Outward shift of the neighbours, maximum shift of a host atom and density of states near the Fermi level of iridium vacancies

This update covers 12 iridium vacancies, with the outward shift of the neighbours, maximum shift of a host atom and density of states near the Fermi level of each calculated with PBE in VASP 6.6.1.

| crystal | crystal structure | defect | mean outward shift of neighbours (Å) | max. shift of a host atom (Å) | DOS within 0.4 eV of the Fermi level (states/eV per atom) |
|---|---|---|---|---|---|
| TiIrO4 | Cmmm | Ir vacancy, cell of 23 atoms | 0.179 | 0.26 | 0.53 |
| Ir2RuWO8 | Cmmm | Ir vacancy, cell of 23 atoms | 0.173 | 0.24 | 0.39 |
| TiIr3O8 | P2/m | Ir vacancy (site 1 of 2), cell of 23 atoms | 0.160 | 0.24 | 0.47 |
| TiIr2RuO8 | Cmm2 | Ir vacancy (site 2 of 2), cell of 23 atoms | 0.156 | 0.31 | 0.58 |
| RhIrO4 | Cmmm | Ir vacancy, cell of 23 atoms | 0.096 | 0.13 | 0.67 |
| SrIr2 | cubic Laves | Ir vacancy, cell of 23 atoms | 0.095 | 0.16 | 0.95 |
| Ti3Ir | Pm-3n | Ir vacancy, cell of 31 atoms | 0.065 | 0.08 | 1.37 |
| IrRu | P4/mmm | Ir vacancy, cell of 31 atoms | -0.025 | 0.03 | 1.06 |
| IrSn | NiAs type | Ir vacancy, cell of 35 atoms | -0.028 | 0.06 | 0.47 |
| Ir | fcc | Ir vacancy, cell of 26 atoms | -0.031 | 0.03 | 1.06 |
| NiPtIr2Si4 | Pm | Ir vacancy (site 2 of 2), cell of 31 atoms | -0.054 | 0.13 | 0.26 |
| Al4CuIr | I422 | Ir vacancy, cell of 23 atoms | -0.057 | 0.16 | 0.40 |

Where the maximum shift of a host atom is larger, the outward shift of the neighbours is usually larger too. Compare the Ir vacancy in Al4CuIr with the Ir vacancy in IrRu. The maximum shift of a host atom is larger for the Ir vacancy in Al4CuIr (0.16 Å against 0.03 Å), but the outward shift of the neighbours of the Ir vacancy in Al4CuIr is smaller (-0.057 Å against -0.025 Å).